Calculated mean nearest-neighbour distance and density of crystals of three elements

For 17 crystals of three elements we calculated the mean nearest-neighbour distance and density with PET-OMat-S, using UPET 0.3.1, and collected the results in the table below. The mean atomic mass in the table is not a result of the calculations. It follows directly from the formula.

| crystal | structure | mean atomic mass (u) | mean nearest-neighbour distance (Å) | density (g/cm³) |
|---|---|---|---|---|
| TiSiO4 | P-3m1 | 23.32 | 1.70 | 1.88 |
| AlTlF4 | I4/mcm | 51.23 | 2.01 | 5.84 |
| MnPtO3 | R3c | 59.60 | 2.07 | 8.60 |
| GaIn3N4 | P3m1 | 58.78 | 2.10 | 6.50 |
| Ca4HfN4 | P-1 | 43.87 | 2.23 | 4.27 |
| NiRuSi2 | P4mm | 53.98 | 2.36 | 7.16 |
| Si7Ge2Sn | R3m | 46.06 | 2.41 | 3.42 |
| HfVS4 | Pc | 59.61 | 2.42 | 5.42 |
| TiVGe4 | F222 | 64.89 | 2.61 | 6.94 |
| ZrPtSi | half-Heusler | 104.80 | 2.65 | 9.09 |
| Fe2CoPd5 | P4/mmm | 87.84 | 2.69 | 10.34 |
| MgSnSe3 | R-3 | 75.99 | 2.69 | 4.97 |
| ScNbGe2 | Amm2 | 70.78 | 2.70 | 6.45 |
| In2CoNi | P4/mmm | 86.82 | 2.71 | 9.32 |
| ZnSnTe2 | P6_3mc | 109.82 | 2.78 | 4.90 |
| Ta3Nb4W | Pmmm | 137.29 | 2.84 | 12.68 |
| Rb3SbBr6 | Fm-3m | 85.76 | 3.15 | 3.19 |

As a rule, the mean atomic mass is higher where the mean nearest-neighbour distance is larger. This is a tendency, not a strict law. Compare Si7Ge2Sn with MnPtO3. Although Si7Ge2Sn has the larger mean nearest-neighbour distance (2.41 Å, against 2.07 Å), its mean atomic mass of 46.06 u is lower than the 59.60 u of MnPtO3.

The same happens for ScNbGe2 and ZrPtSi. Although ScNbGe2 has a larger mean nearest-neighbour distance (2.70 Å, against 2.65 Å for ZrPtSi), its mean atomic mass is lower, at 70.78 u compared with 104.80 u. Of the crystals listed, Rb3SbBr6 has the largest mean nearest-neighbour distance (3.15 Å) and TiSiO4 the smallest (1.70 Å).